The following 14 crystals of space group P-6m2 were calculated with LAK in VASP, and the table reports their densities of states near the Fermi level. The crystal structures used here had previously been relaxed with PBE+D3(BJ). Of the quantities listed, the mean atomic mass is the one determined by the formula and not by the calculations.

| crystal | DOS within 0.2 eV of the Fermi level (states/eV per atom) | mean atomic mass (u) |
|---|---|---|
| TiMoTe2Se2 | 0.395 | 92.8 |
| TaWSe2S2 | 0.416 | 97.8 |
| NbWS4 | 0.420 | 67.5 |
| TiTaSe4 | 0.431 | 90.8 |
| NbMoSe4 | 0.435 | 84.1 |
| ReTeS | 0.470 | 115.3 |
| LiGaSe2 | 0.474 | 58.7 |
| PtMoS4 | 0.477 | 69.9 |
| NaGaSe2 | 0.533 | 62.7 |
| NbBiTe2Se2 | 0.646 | 119.2 |
| NbSbTe2Se2 | 0.654 | 104.6 |
| ReMoP2Cl2 | 0.676 | 69.2 |
| TaBiS4 | 0.689 | 86.4 |
| WMoP2I2 | 0.701 | 99.3 |

The densities of states near the Fermi level and mean atomic masses listed here do not follow each other in any evident way. The densities of states near the Fermi level range from 0.395 states/eV per atom for TiMoTe2Se2 to 0.701 states/eV per atom for WMoP2I2.